## Crystals that contain lanthanum: volume per atom and density

We consider 13 crystals that contain lanthanum. Their volume per atom and density, given in the table, are results of PBE calculations carried out in VASP. Unlike the other columns, the mean atomic mass is not calculated but obtained from the formula of each crystal.

| crystal | mean atomic mass (u) | volume per atom (Å³) | density (g/cm³) |
|---|---|---|---|
| RbLa2Cl2 (P6/mmm) | 87 | 48.91 | 2.948 |
| BaLaS (P4/mmm) | 103 | 56.29 | 3.032 |
| LaScF2 (P6/mmm) | 55 | 25.49 | 3.613 |
| Cs4La3B (Im-3m) | 120 | 46.08 | 4.321 |
| La3LuO2 (I4/mmm) | 104 | 35.48 | 4.865 |
| LaTe4 (Im-3m) | 130 | 38.91 | 5.542 |
| LaO4 (P6/mmm) | 41 | 11.86 | 5.682 |
| La5N (P6/mmm) | 118 | 26.75 | 7.331 |
| La2TaO2 (P6/mmm) | 98 | 21.71 | 7.508 |
| La3Hf (Fm-3m) | 149 | 32.11 | 7.695 |
| LaTlO2 (P4/mmm) | 94 | 18.25 | 8.537 |
| La2Ta (P-6m2) | 153 | 28.17 | 9.014 |
| LaIrB3 (I4mm) | 73 | 13.28 | 9.092 |

A general tendency may be observed here: the higher the density, the smaller, as a rule, the volume per atom. Consider, as a counterexample, La2Ta and LaO4. The density is 9.014 g/cm³ for La2Ta and 5.682 g/cm³ for LaO4, whereas the volume per atom is 28.17 Å³ and 11.86 Å³, so the volume per atom of La2Ta is larger despite its higher density. La2Ta is the denser of the two, although it has the larger volume per atom. The reason is that its atoms are heavier on average, 153 u against 41 u for LaO4. Since density is the mean atomic mass divided by the volume per atom, this accounts fully for the difference. The density ranges from 2.948 g/cm³ for RbLa2Cl2 to 9.092 g/cm³ for LaIrB3.